## Calculated band gaps for crystals that contain sulfur

The table lists band gaps for 6 crystals that contain sulfur, calculated with RPBE+D3 in GPAW. Before these runs, all structures were relaxed using r2SCAN+D3(BJ). Only the mean atomic mass is not computed here. It is derived from the formula.

```
crystal           band gap (eV)  mean atomic mass (u)
SiS2 (Ibam)                2.87                    31
SiGeS4 (Pccm)              2.28                    38
SiGeS4 (Pbcm)              2.24                    38
GeS2 (Ibam)                2.01                    46
GaS (P6_3mc)               1.71                    51
Sn2Se3S (P2_1/m)           0.80                    84
```

In most cases a larger band gap comes with a lower mean atomic mass. The band gap spans 0.80 eV (Sn2Se3S) to 2.87 eV (SiS2). Of the entries, 3 contain silicon. Their band gap averages 2.46 eV, that of the others 1.51 eV.